Comparison of bulk modulus, volume per atom and density across crystals of space group P4/mmm

For 11 crystals of space group P4/mmm, the bulk modulus, volume per atom and density were calculated with PBE+D3(BJ) in CP2K. The results follow. Mean atomic masses are taken from the formulas, not from the calculations.

```
crystal    bulk modulus (GPa)  mean atomic mass (u)  volume per atom (Å³)  density (g/cm³)
Mg3ZnO4                 161.1                  25.3                  9.64              4.4
SrCaGe2O6               160.7                  36.9                 11.14              5.5
SrGe2PbO6               151.6                  53.6                 11.68              7.6
Lu2SeS                  101.5                 115.2                 20.26              9.4
Al2AsP                   98.3                  40.0                 16.87              3.9
Sn2AsP                   74.2                  85.8                 22.69              6.3
SrCaF4                   72.8                  33.9                 15.26              3.7
Ba2CaPbO                 40.0                 107.6                 30.36              5.9
Ba2SrPbO                 38.6                 117.1                 31.89              6.1
RbGeIBr2                 24.2                  89.0                 35.38              4.2
CsRbI2                   12.7                 118.0                 45.56              4.3
```

A higher bulk modulus generally goes with a smaller volume per atom. The trend does not hold for Lu2SeS against SrCaF4. Although Lu2SeS has a higher bulk modulus, 101.5 GPa compared with 72.8 GPa, its volume per atom of 20.26 Å³ is larger than the 15.26 Å³ of SrCaF4. The highest bulk modulus in the table belongs to Mg3ZnO4 (161.1 GPa), the lowest to CsRbI2 (12.7 GPa).